## Point defects in crystals that contain nitrogen: calculated distance to the site's neighbours and change in volume per atom

I calculated the distance to the site's neighbours and change in volume per atom of 10 point defects in crystals that contain nitrogen with MACE-MPA-0, using MACE 0.3.16, and collect the results in the table below.

| crystal | crystal structure | defect | mean distance to neighbours (Å) | change in volume (%) |
|---|---|---|---|---|
| Ge3N4 | Fd-3m | Mn-doped, cell of 28 atoms | 1.990 | −1.10 |
| GaAlN2 | Cm | 12.5% Si | 1.804 | −1.07 |
| B2PN | P3m1 | 11.1% Ge | 2.008 | 0.11 |
| Al2GaInN4 | Pm | 6.25% C | 1.986 | 0.54 |
| AlGa2N3 | Cm | 8.33% C | 1.958 | 0.82 |
| Ge2SiN4 | Cc | In-doped, cell of 28 atoms | 2.126 | 2.92 |
| Ta2NbN3 | P-6 | 16.7% Bi | 2.302 | 3.45 |
| Ga2PN | P-4m2 | S-doped, cell of 32 atoms | 2.485 | 3.49 |
| MgSiN2 | Pna2_1 | As-doped, cell of 32 atoms | 2.210 | 5.41 |
| AlBN2 | Cm | 25% Cd | 2.171 | 7.89 |

I find the largest change in volume per atom for AlBN2 with 25% Cd (7.89 %) and the smallest change in volume per atom for Mn-doped Ge3N4 (−1.10 %). On the whole, the change in volume per atom rises with the distance to the site's neighbours: where the distance to the site's neighbours is larger, the change in volume per atom is mostly larger too. The trend breaks down for Mn-doped Ge3N4 relative to AlGa2N3 with 8.33% C. Its distance to the site's neighbours is larger, at 1.990 Å against 1.958 Å, but its change in volume per atom is smaller, at −1.10 % against 0.82 %.